Substitution energy and distance to the site's neighbours of point defects in crystals that contain oxygen

In this experiment 9 point defects in crystals that contain oxygen were calculated with PET-OMat-S in UPET, and their substitution energy and distance to the site's neighbours are set out below.

```
crystal     crystal structure                      defect  substitution energy (eV)  mean distance to neighbours (Å)
MgAl2O4                   R3m  Hg-doped, cell of 28 atoms                       7.6                             2.18
MgSiO3                   C2/c  Sb-doped, cell of 60 atoms                       6.2                             1.93
Zr3HfO8                 P-4m2  Nb-doped, cell of 48 atoms                       2.8                             1.94
Sr4As2O                I4/mmm  Ge-doped, cell of 35 atoms                       2.0                             3.39
Na3SbO4                 P-43n  Sn-doped, cell of 32 atoms                       1.9                             1.99
TiGeO4                P-42_1m  Nb-doped, cell of 24 atoms                       1.7                             2.02
GeSnO4                 Pmn2_1  Al-doped, cell of 24 atoms                      -1.9                             1.95
Al3GaO6                    R3  Zr-doped, cell of 40 atoms                      -2.3                             2.11
Zn2In2CdO6                R3m  Mg-doped, cell of 44 atoms                      -2.5                             2.07
```

Of the crystals in the table, Ge-doped Sr4As2O has the largest distance to the site's neighbours, at 3.39 Å, and Sb-doped MgSiO3 the smallest, at 1.93 Å. Ordering the crystals by distance to the site's neighbours does not bring the substitution energy into any recognisable order.

All defects are taken as neutral, with energies given for exchange of atoms with the pure elements.